Crystals that contain magnesium: density, volume per atom and effective electron mass

We calculated the density, volume per atom and effective electron mass of 8 crystals that contain magnesium with MS1, using VASP. The table shows the results.

\begin{tabular}{lrrrr}
\hline
crystal & structure & density (g/cm³) & volume per atom (Å³) & electron mass (mₑ) \\
\hline
MgZn3Se4 & P3m1 & 4.665 & 23.87 & 0.14 \\
MgGa2Te2Se2 & C2 & 4.633 & 29.54 & 0.21 \\
MgGa2TeSe3 & P1 & 4.503 & 27.83 & 0.21 \\
MgGeN2 & I-42d & 4.440 & 11.68 & 0.24 \\
MgGa2Se4 & I-4 & 4.385 & 25.95 & 0.22 \\
MgCdS2 & P3m1 & 3.434 & 24.28 & 0.23 \\
MgTiN2 & I-42d & 3.314 & 12.55 & 0.85 \\
Mg3BN3 & P4/mmm & 2.789 & 10.70 & 0.29 \\
\hline
\end{tabular}

As a tendency, the effective electron mass decreases as the density increases, so crystals with a higher density mostly show a smaller effective electron mass. An exception is MgGeN2, whose density of 4.440 g/cm³ is higher than that of MgGa2Se4 (4.385 g/cm³), while its effective electron mass, 0.24 mₑ, is larger than that of MgGa2Se4, 0.22 mₑ. MgTiN2 has the largest effective electron mass in the table, 0.85 mₑ, and MgZn3Se4 has the smallest, 0.14 mₑ. On average, the effective electron mass is 0.46 mₑ for the 3 crystals that contain nitrogen and 0.20 mₑ for the rest.